This section collects densities for 10 crystals with the fluorite structure. The values are results of r2SCAN calculations carried out with the unnamed code. Unlike the other columns, the mean atomic mass is taken from the formula and not from the calculations.

| crystal | mean atomic mass (u) | density (g/cm³) |
|---|---|---|
| PtGe2 | 113.45 | 10.38 |
| AuSn2 | 144.80 | 9.50 |
| WSi2 | 80.00 | 7.93 |
| PrO2 | 57.64 | 7.27 |
| CeO2 | 57.37 | 7.11 |
| LaI2 | 130.90 | 5.39 |
| SiGe2 | 57.78 | 4.98 |
| BaF2 | 58.44 | 4.90 |
| SrF2 | 41.87 | 4.30 |
| TiSi2 | 34.68 | 3.32 |

Among these crystals, PtGe2 has the highest density (10.38 g/cm³), while TiSi2 has the lowest (3.32 g/cm³). When the crystals are compared pairwise, the one with the higher mean atomic mass mostly has the higher density too. An exception is found in BaF2 and CeO2. The mean atomic mass is 58.44 u for BaF2 and 57.37 u for CeO2, so BaF2 has the higher mean atomic mass, while its density, 4.90 g/cm³, is lower than that of CeO2, 7.11 g/cm³. Although the atoms of BaF2 are heavier than those of CeO2, BaF2 is the less dense of the two. This follows from the volume per atom, which is 19.8 Å³ for BaF2 and 13.4 Å³ for CeO2. Since density is mean atomic mass over volume per atom, the larger volume outweighs the heavier atoms. The same kind of deviation is seen between LaI2 and WSi2. The mean atomic mass of LaI2 is higher than that of WSi2 (130.90 u and 80.00 u), and yet the density of LaI2 is lower, at 5.39 g/cm³ against 7.93 g/cm³. LaI2 is less dense than WSi2 even though its atoms are heavier. The reason is that they take up more room, with a volume per atom of 40.3 Å³ against 16.7 Å³, and density is the mean atomic mass divided by the volume per atom.